## Computed Fermi velocity and density of states near the Fermi level for a set of elemental crystals

Below are 14 elemental crystals with their Fermi velocity and density of states near the Fermi level. Every value comes from a PW91 calculation in FLEUR MaX-R8.1. The structures used here come from an earlier relaxation with PBE.

<table>
<tr><th>crystal</th><th>structure</th><th>mean Fermi velocity (×10⁵ m/s)</th><th>DOS within 0.2 eV of the Fermi level (states/eV per atom)</th></tr>
<tr><td>Pd</td><td>fcc</td><td>2.743</td><td>2.25</td></tr>
<tr><td>Bi</td><td>Pm-3m</td><td>16.406</td><td>0.56</td></tr>
<tr><td>Ti</td><td>hcp</td><td>2.706</td><td>1.10</td></tr>
<tr><td>Mo</td><td>bcc</td><td>7.863</td><td>0.63</td></tr>
<tr><td>Cu</td><td>fcc</td><td>10.863</td><td>0.31</td></tr>
<tr><td>Ag</td><td>fcc</td><td>13.914</td><td>0.27</td></tr>
<tr><td>Zr</td><td>hcp</td><td>2.854</td><td>1.04</td></tr>
<tr><td>Cd</td><td>hcp</td><td>11.349</td><td>0.34</td></tr>
<tr><td>Ti</td><td>fcc</td><td>3.407</td><td>1.72</td></tr>
<tr><td>Sc</td><td>hcp</td><td>2.318</td><td>2.01</td></tr>
<tr><td>Te</td><td>Pm-3m</td><td>15.526</td><td>0.58</td></tr>
<tr><td>Al</td><td>P6_3/mmc</td><td>12.997</td><td>0.41</td></tr>
<tr><td>Ag</td><td>P6_3/mmc</td><td>13.651</td><td>0.28</td></tr>
<tr><td>Co</td><td>fcc</td><td>3.705</td><td>1.18</td></tr>
</table>

Of all entries, Bi shows the highest Fermi velocity and Sc the lowest Fermi velocity. The density of states near the Fermi level and the Fermi velocity tend to move in opposite directions: a higher density of states near the Fermi level usually comes with a lower Fermi velocity. Te and Cu go against the tendency. With 0.58 states/eV per atom against 0.31 states/eV per atom, the density of states near the Fermi level of Te is higher, while its Fermi velocity, 15.526 ×10⁵ m/s, is higher than that of Cu, 10.863 ×10⁵ m/s.